Using Quantum ESPRESSO with PBEsol, we computed the elastic constant C12 and linear thermal expansion coefficient at 300 K for a set of 9 crystals with the Heusler structure that contain copper, listed in the table that follows.

```
crystal  C12 (GPa)  linear thermal expansion at 300 K (×10⁻⁶/K)
YCu2Pb       73.42                                        17.76
ScGaCu2     107.51                                        15.72
YInCu2       77.14                                        15.22
ScInCu2      96.46                                        14.14
ScAlCu2      98.72                                        13.71
TiGaCu2     140.28                                        13.22
Al2CuRh     158.71                                        12.76
Al2CoCu     142.86                                        12.74
ZrInCu2     112.39                                        11.85
```

- The elastic constant C12 spans from 73.42 GPa for YCu2Pb up to 158.71 GPa for Al2CuRh.
- There is a general tendency for a larger linear thermal expansion coefficient at 300 K to come with a lower elastic constant C12, with some exceptions.
- Not every crystal fits, though. ScGaCu2 has a linear thermal expansion coefficient at 300 K of 15.72 ×10⁻⁶/K against 14.14 ×10⁻⁶/K for ScInCu2, but its elastic constant C12, at 107.51 GPa, is higher than the 96.46 GPa of ScInCu2.
- The same happens with Al2CuRh and ZrInCu2. Although Al2CuRh has the larger linear thermal expansion coefficient at 300 K of the two (12.76 ×10⁻⁶/K versus 11.85 ×10⁻⁶/K), its elastic constant C12 is higher, with 158.71 GPa for Al2CuRh against 112.39 GPa for ZrInCu2.